# Calculated net spin moment per atom, formation energy and volume per atom for crystals of space group Pm

We take 6 crystals of space group Pm and compare their net spin moment per atom, formation energy and volume per atom, calculated with r2SCAN using the unnamed code.

```
crystal         net moment per atom (μB)  formation energy (eV/atom)  volume per atom (Å³)
GdY3Sc4O12                          0.35                      −3.852                  12.3
GdLu4Y3O12                          0.35                      −3.790                  13.5
Li4MnFe3As4O16                      0.61                      −1.698                  11.2
HfVW2Si4                            0.14                      −0.246                  14.6
HfV3O8                              0.25                      −2.814                  16.5
Mn2FeCo2Ni7                         1.54                      −0.144                  11.2
```

A larger net spin moment per atom usually comes with a smaller volume per atom here, with some exceptions. Take HfV3O8 and HfVW2Si4: the net spin moment per atom is larger for HfV3O8 (0.25 μB against 0.14 μB), but the volume per atom is larger (16.5 Å³ against 14.6 Å³).